# Computed bulk modulus and product of resistivity and mean free path in crystals that contain molybdenum

For 19 crystals that contain molybdenum, the bulk modulus and product of resistivity and mean free path were calculated with PBEsol, using GPAW. The values are collected below.

| crystal | bulk modulus (GPa) | resistivity × mean free path (×10⁻¹⁶ Ω m²) |
|---|---|---|
| W2MoC3 (P-6m2) | 397.0 | 21.01 |
| WMo (CsCl type) | 301.1 | 6.92 |
| WMo2 (I4/mmm) | 293.7 | 6.68 |
| RuMoGe (P-6m2) | 255.2 | 13.36 |
| NbMo3 (Cmmm) | 252.9 | 7.52 |
| TiVIrMo (F-43m) | 252.0 | 23.09 |
| AlCo2Mo (P4/mmm) | 236.6 | 12.80 |
| NbMo (CsCl type) | 232.1 | 6.22 |
| Cu2RuMo (P4/mmm) | 230.9 | 7.19 |
| TiMo3 (Cmmm) | 229.9 | 6.83 |
| CoMoSi (half-Heusler) | 222.1 | 9.47 |
| V3Mo (P4/mmm) | 216.8 | 4.30 |
| TiMo2 (I4/mmm) | 209.5 | 7.42 |
| Ti2RuMo (P4/mmm) | 208.9 | 6.75 |
| WMoSi2Ge2 (P4mm) | 205.7 | 47.76 |
| Al2PtMo (P4/mmm) | 193.1 | 11.53 |
| TiAlWMo (P4mm) | 191.9 | 17.02 |
| TiMo (CsCl type) | 186.5 | 3.64 |
| TiMoGe2 (P4mm) | 167.6 | 11.95 |

Sorted by bulk modulus, the crystals show no clear pattern in their products of resistivity and mean free path. Split by whether they contain germanium, the crystals give mean products of resistivity and mean free path of 24.36 ×10⁻¹⁶ Ω m² (the 3 that do) and 9.90 ×10⁻¹⁶ Ω m² (the rest).